Computed work function and density of states near the Fermi level of selected films with (10-10) faces

For 13 films with (10-10) faces, the work function and density of states near the Fermi level given below were obtained from PBEsol calculations performed in SIESTA. Before these calculations, all structures were relaxed with PBE.

```
crystal          crystal structure    film  work function (eV)  DOS within 0.2 eV of the Fermi level (states/eV per atom)
NiAu(10-10)                   R-3m   6.5 Å                 5.1                                                       1.60
AgAu(10-10)                   R-3m   5.1 Å                 4.8                                                       0.32
WC(10-10)                NiAs type   7.6 Å                 4.7                                                       0.34
NiPdSi(10-10)                P-62m   5.3 Å                 4.6                                                       0.40
CoRh(10-10)                   R-3m   6.1 Å                 4.4                                                       1.64
TiWC2(10-10)                  R-3m   4.4 Å                 4.3                                                       0.44
ReMo(10-10)                   R-3m   6.4 Å                 4.2                                                       1.13
GePb2C(10-10)               P6_3mc   3.6 Å                 4.2                                                       0.17
HfOs2(10-10)              P6_3/mmc  13.5 Å                 3.8                                                       1.14
Ti3CN2(10-10)                P-3m1   5.2 Å                 3.5                                                       0.50
Ti4Al2CN(10-10)              P-3m1   7.9 Å                 3.4                                                       0.73
Ti2AlC(10-10)             P6_3/mmc  13.3 Å                 3.2                                                       0.59
Li5Bi(10-10)                   R32   9.1 Å                 2.5                                                       0.36
```

Within the present data, the density of states near the Fermi level gives no clear indication of the work function. A mean work function of 3.6 eV is found for the 4 crystals that contain titanium, against 4.3 eV for the rest.